## Calculated lattice parameter c and mean nearest-neighbour distance for crystals of the CdI2 type

This entry covers 14 crystals of the CdI2 type. Their lattice parameter c and mean nearest-neighbour distance come from LDA calculations run in Quantum ESPRESSO.

```
crystal   c (Å)  mean nearest-neighbour distance (Å)
NbTe2    6.5473                                2.771
TiTe2    6.3310                                2.720
PtTe2    5.0608                                2.692
IrTe2    5.2846                                2.648
HfSe2    5.9744                                2.635
RhTe2    5.2616                                2.634
CoTe2    5.3099                                2.515
TiSe2    5.7969                                2.512
PtSe2    4.7443                                2.500
IrSe2    4.9208                                2.465
PtS2     4.5079                                2.374
Ge2O     5.7459                                2.271
Ag2H     4.8186                                2.088
HfO2     4.5252                                2.078
```

Looking at the mean nearest-neighbour distance, HfO2 is at the low end of the table with 2.078 Å and NbTe2 at the high end with 2.771 Å. A larger mean nearest-neighbour distance tends to come with a larger lattice parameter c in this table. PtTe2 does not fit this tendency. Its mean nearest-neighbour distance is larger than that of TiSe2 (2.692 Å against 2.512 Å), yet its lattice parameter c is smaller (5.0608 Å against 5.7969 Å). In the series PtS2 2.374 Å, PtSe2 2.500 Å, PtTe2 2.692 Å, only one element changes, moving down its group, and the mean nearest-neighbour distance goes up at every step.